# Calculated Young's modulus and lattice parameter c for crystals of space group C222 that contain arsenic

Using tblite 0.8.0 and GFN1-xTB, we determined the Young's modulus and lattice parameter c of 13 crystals of space group C222 that contain arsenic. The table summarizes these results.

| crystal | Young's modulus (GPa) | c (Å) |
|---|---|---|
| Al6AsP5 | 92.66 | 5.5585 |
| Al3As2P | 82.14 | 5.5614 |
| Al4Ga2As4PN | 80.59 | 5.4775 |
| Al2Ga4As5P | 78.54 | 5.6907 |
| Al6SbAsP4 | 78.37 | 5.6085 |
| AlGa2As3 | 74.08 | 5.6990 |
| Al4Ga2SbAs4P | 72.29 | 5.6815 |
| AlGa5As6 | 70.17 | 5.7421 |
| In6AsP5 | 63.15 | 5.9896 |
| Al4GaInAs6 | 61.57 | 5.7033 |
| Al2Ga3InAs6 | 61.37 | 5.7261 |
| AlGaIn4As2P4 | 61.06 | 5.8672 |
| In3AsP2 | 56.74 | 6.0033 |

The largest lattice parameter c in the table was found for In3AsP2, at 6.0033 Å, and the smallest for Al4Ga2As4PN, at 5.4775 Å. Crystals with a higher Young's modulus mostly showed a smaller lattice parameter c. The comparison of AlGa5As6 with Al4GaInAs6 ran counter to this: a Young's modulus of 70.17 GPa against 61.57 GPa came with a lattice parameter c of 5.7421 Å against 5.7033 Å, so the lattice parameter c of AlGa5As6 was larger.